Calculated density of states near the Fermi level and net spin moment per atom of crystals that contain ruthenium

For 14 crystals that contain ruthenium, I ran RPBE calculations in SIESTA 5.4.2 and collected the density of states near the Fermi level and net spin moment per atom in the table below. Before these calculations, the structures had been relaxed with PBEsol. The mean atomic mass is not a calculated result. It follows directly from the chemical formula.

```
crystal,structure,DOS within 0.2 eV of the Fermi level (states/eV per atom),mean atomic mass (u),net moment per atom (μB)
Fe2PdRu,Pmmm,1.062,80,1.194
Nb2FeRu,P4/mmm,0.805,86,0.372
HfRuSn2O6,P4/mmm,0.351,61,0.130
RuRe,CsCl type,1.621,144,0.267
CoNiRu,P2_1/m,1.404,73,0.556
Co2RhRu,R-3m,1.382,80,0.758
Ta2FeRu,P4/mmm,0.648,130,0.352
AlRuBi2O6,R-3,0.432,64,0.097
Sr2NbRuO6,I4/m,0.320,47,0.100
CoNiRu2,P2/m,1.238,80,0.395
RuSnPb2O6,I4/m,0.440,73,0.197
Sr2NbRuO6,C2/m,0.328,47,0.096
VRuO3,R32,0.492,40,0.197
Sr2RuSnO6,Fm-3m,0.407,49,0.201
```

There is a tendency for the net spin moment per atom to be larger where the density of states near the Fermi level is higher. An exception to this is RuRe compared with Fe2PdRu. Its density of states near the Fermi level is higher (1.621 states/eV per atom against 1.062 states/eV per atom), and still its net spin moment per atom (0.267 μB) is smaller than that of Fe2PdRu (1.194 μB).

The trend also fails for AlRuBi2O6 and HfRuSn2O6. For AlRuBi2O6 the density of states near the Fermi level is 0.432 states/eV per atom, against 0.351 states/eV per atom for HfRuSn2O6, so its density of states near the Fermi level is higher. Its net spin moment per atom, however, is smaller: 0.097 μB compared with 0.130 μB. Fe2PdRu has the largest net spin moment per atom in the table at 1.194 μB, and Sr2NbRuO6 (C2/m) the smallest net spin moment per atom at 0.096 μB.